All values in the table were calculated with PBE using Quantum ESPRESSO 7.5. They cover the minimum direct gap and volume per atom of 13 crystals that contain magnesium.

```
crystal,structure,minimum direct gap (eV),volume per atom (Å³)
MgAl2O4,R3m,4.38,9.72
MgZnGa4O8,F-43m,2.79,10.77
MgSiN2,I-42d,3.71,10.82
Mg2SiO4,P-3m1,2.96,10.82
MgZnW2O8,P2,3.14,11.36
MgZrN2,R-3m,2.08,11.61
MgSnO3,C2/m,2.02,12.30
MgSiO3,Ibam,4.77,14.36
MgZnCl4,Cmmm,3.29,22.22
Mg2Cd3S5,R3m,1.58,24.89
Y2Mg3As4,P-43m,1.71,29.34
Mg2Zn2Te3Se,Pmm2,1.28,30.17
Mg3Cd4Te6Se,R3m,0.70,34.59
```

Where the volume per atom is larger, the minimum direct gap is usually smaller. MgSiO3 has a larger volume per atom than MgZnGa4O8, 14.36 Å³ against 10.77 Å³, but a larger minimum direct gap, 4.77 eV against 2.79 eV. This runs against the trend. In the table, Mg3Cd4Te6Se has the smallest minimum direct gap, 0.70 eV, and MgSiO3 the largest, 4.77 eV.